# Films with (100) faces and their ionisation energy, electron affinity and band gap

The ionisation energy, electron affinity and band gap given here for 7 films with (100) faces are calculated values, obtained with PBE+D3 in VASP. The structures used had been relaxed beforehand with PBEsol.

```
crystal	crystal structure	film	ionisation energy (eV)	electron affinity (eV)	band gap (eV)
MgGeN2(100)	Pna2_1	8.3 Å	4.837	3.45	1.384
Zn2NCl(100)	Pna2_1	9.1 Å	5.681	3.81	1.869
K2Na3Cl5(100)	I4/mmm	6.3 Å	5.835	1.79	4.042
Al3As2P(100)	I-4m2	7.9 Å	5.445	4.31	1.139
GeO2(100)	rutile	4.4 Å	8.578	5.92	2.659
BaTe3(100)	P-42_1m	15.8 Å	4.945	4.02	0.924
Cd5TeSe2S2(100)	I-4m2	8.6 Å	5.341	4.21	1.131
```

With 4.042 eV, the band gap of K2Na3Cl5(100) is the largest in the table. That of BaTe3(100), 0.924 eV, is the smallest. Crystals with a higher ionisation energy tend to have a larger band gap as well. An exception is formed by Cd5TeSe2S2(100) and MgGeN2(100): Cd5TeSe2S2(100) has the higher ionisation energy (5.341 eV against 4.837 eV), yet its band gap is smaller (1.131 eV against 1.384 eV).